The following table summarises density of states near the Fermi level and Fermi velocity for 18 crystals of space group P3m1. The values were computed in VASP at the revTPSS level. All calculations were performed on structures relaxed with PBEsol. Mean atomic masses are given for reference and were obtained from the formulae, not from the calculations.

```
crystal   DOS within 0.2 eV of the Fermi level (states/eV per atom)  mean Fermi velocity (×10⁵ m/s)  mean atomic mass (u)
AlCoCu2                                                       0.684                           3.712                  53.3
Co2NiPt                                                       0.822                           3.766                  92.9
PdPtPbSb                                                      0.448                           7.626                 157.6
Co2NiRh                                                       0.986                           3.160                  69.9
Ni2PF                                                         0.622                           1.887                  41.8
OsPbAsP                                                       0.613                           4.734                 125.8
Ni2PCl                                                        0.933                           1.431                  46.0
WMoB                                                          0.400                           5.831                  96.9
WMoC                                                          0.461                           6.630                  97.3
CoAg                                                          0.539                           4.944                  83.4
PdPtBiSb                                                      0.531                           7.267                 158.1
PdPtSbAs                                                      0.531                           6.255                 124.5
CoNiPd                                                        1.150                           3.191                  74.7
Si2GeC                                                        0.250                           5.797                  35.2
Fe2CoNi                                                       1.772                           2.120                  57.3
PdPtSbP                                                       0.472                           6.071                 113.6
CoNiPt                                                        1.092                           3.492                 104.2
FeCoPd                                                        1.103                           2.587                  73.7
```

The density of states near the Fermi level and the Fermi velocity tend to move in opposite directions, a higher density of states near the Fermi level usually being accompanied by a lower Fermi velocity. One departure from this is found for PdPtBiSb compared with Si2GeC. The density of states near the Fermi level is higher for PdPtBiSb (0.531 states/eV per atom against 0.250 states/eV per atom), but the Fermi velocity is higher (7.267 ×10⁵ m/s against 5.797 ×10⁵ m/s). The highest density of states near the Fermi level in the table is found for Fe2CoNi (1.772 states/eV per atom), the lowest for Si2GeC (0.250 states/eV per atom).